**Shear modulus, bulk modulus and maximum zone-centre phonon frequency without LO shift computed for a set of crystals of space group Imm2 that contain carbon**

We ran PET-OMat-S calculations in UPET on 9 crystals of space group Imm2 that contain carbon and collected their shear modulus, bulk modulus and maximum zone-centre phonon frequency without LO shift in the table below.

\begin{tabular}{lrrr}
\hline
crystal & shear modulus (GPa) & bulk modulus (GPa) & max. phonon at Γ, no LO shift (cm⁻¹) \\
\hline
GePb5C4 & 41.5 & 67 & 493.7 \\
Si2GeSnC2 & 61.7 & 92 & 844.0 \\
HfSi2Ge2C & 31.2 & 93 & 715.9 \\
Ti3MoCN & 69.3 & 172 & 684.2 \\
Ti2Mo2CN & 67.9 & 184 & 651.7 \\
Ta2SeC & 125.9 & 206 & 533.2 \\
ZrHf4C2N3 & 161.6 & 241 & 594.6 \\
HfTaNbC3 & 180.5 & 276 & 631.4 \\
TaNbVC3 & 173.0 & 286 & 677.8 \\
\hline
\end{tabular}

On the whole, the shear modulus goes up as the bulk modulus goes up. Expect some exceptions. Take HfSi2Ge2C (bulk modulus 93 GPa, shear modulus 31.2 GPa) and GePb5C4 (bulk modulus 67 GPa, shear modulus 41.5 GPa). The first has the higher bulk modulus, but its shear modulus is lower, which goes against the trend. If we take only the 3 crystals that contain tantalum, the shear modulus averages 159.8 GPa. Over the remaining crystals it averages 72.2 GPa. Of all the entries, HfTaNbC3 has the highest shear modulus, at 180.5 GPa, and HfSi2Ge2C has the lowest, at 31.2 GPa.